**Summary of calculated bulk modulus, shear modulus and volume per atom in crystals of four elements**

Below are 15 crystals of four elements with their bulk modulus, shear modulus and volume per atom, each calculated with PET-MAD-S 1.6 using UPET.

```
crystal      structure  bulk modulus (GPa)  shear modulus (GPa)  volume per atom (Å³)
Hf2Mo2CN3        P-6m2                 276               171.80                  11.1
Ti2VCN2           Imm2                 266               153.00                   9.4
Co2NiPbO4         P2/m                 190                82.84                  10.8
GaAgB4C4          P2/m                 120                72.79                  10.2
ZrTa3Nb2Sn2       Pmm2                 139                56.79                  19.2
Al4SbAs2P           Cm                  65                37.41                  23.8
Al5GaIn2As8      I-4m2                  64                35.16                  24.2
Ga2InSbAs2        Imm2                  54                31.03                  26.5
In2BSb2As           Pm                  57                27.15                  26.5
In6SbAs3P2          Cm                  57                25.77                  28.5
BaLiGaF6          P312                  54                22.19                  14.5
Mg2Pb2As3P         R3m                  45                19.72                  28.7
VGaSb4Se10          Cm                  16                11.29                  28.9
NaLiGa2Te4       P-42c                  29                10.12                  31.9
Ba2Hf2P3F3       P-6m2                  19                 7.95                  23.3
```

There is a tendency for the shear modulus and the bulk modulus to rise together, so a higher shear modulus usually comes with a higher bulk modulus. One exception is Ga2InSbAs2, with a shear modulus of 31.03 GPa and a bulk modulus of 54 GPa, compared with In6SbAs3P2, with a shear modulus of 25.77 GPa and a bulk modulus of 57 GPa. Its shear modulus is higher, but its bulk modulus is lower. Taking only the 3 crystals that contain carbon, the mean shear modulus is 132.53 GPa. The remaining crystals average 30.62 GPa.